# Calculated substitution energy, gap between filled and empty levels, distance to the site's neighbours and change in volume per atom of sulfur-doped crystals

The table holds calculated substitution energy, gap between filled and empty levels, distance to the site's neighbours and change in volume per atom for 12 sulfur-doped crystals. The method was PBEsol, and the program was the unnamed code.

```
crystal	crystal structure	defect	substitution energy (eV)	gap between filled and empty levels (eV)	mean distance to neighbours (Å)	change in volume (%)
Li7TaO6	R3	S-doped, cell of 56 atoms	3.2	3.720	2.29	3.8
GdTaO4	C2/c	S-doped, cell of 24 atoms	4.1	2.861	2.39	4.7
TiAl2O5	Cmcm	S-doped, cell of 48 atoms	4.8	2.295	2.24	3.7
BiVO4	I4_1/amd	S-doped, cell of 36 atoms	3.2	2.258	2.10	3.2
Ca2Ga2O5	Ima2	S-doped, cell of 36 atoms	3.8	1.932	2.26	4.5
AlCuSe2	I-42d	S-doped, cell of 32 atoms	-0.4	0.983	2.28	-1.0
KNbO3	P4mm	S-doped, cell of 40 atoms	4.1	0.943	2.33	3.1
Cs2PtIBr3	Amm2	S-doped, cell of 28 atoms	1.5	0.125	2.21	-0.8
Ga5As3P2	R3m	S-doped, cell of 40 atoms	0.3	0.000	2.47	0.8
Ba3SnO	Pm-3m	S-doped, cell of 40 atoms	2.3	0.000	2.92	3.6
Cs3Rb3IBr2Cl3	Cmm2	S-doped, cell of 36 atoms	3.1	0.000	3.81	-0.7
KMo3Se3	P6_3/m	S-doped, cell of 28 atoms	-0.3	0.000	2.52	-0.5
```

Of all the crystals, S-doped TiAl2O5 has the highest substitution energy. It is 4.8 eV. At the other end stands S-doped AlCuSe2, with -0.4 eV. The substitution energy and the change in volume per atom mostly rise together. A crystal with a higher substitution energy usually has a larger change in volume per atom. The trend fails for S-doped KNbO3 and S-doped Li7TaO6. Their substitution energy values are 4.1 eV and 3.2 eV. Their change in volume per atom values are 3.1 % and 3.8 %. The change in volume per atom of S-doped KNbO3 is smaller, although its substitution energy is higher. Another exception is S-doped TiAl2O5 compared with S-doped Ca2Ga2O5. Its substitution energy is higher: 4.8 eV, while S-doped Ca2Ga2O5 has 3.8 eV. Still, its change in volume per atom of 3.7 % is smaller than the 4.5 % of S-doped Ca2Ga2O5. Split the table in two. The 7 crystals that contain oxygen have a mean substitution energy of 3.6 eV. The rest have 0.8 eV.

The energies below are for neutral defects, with atoms exchanged with the pure elements.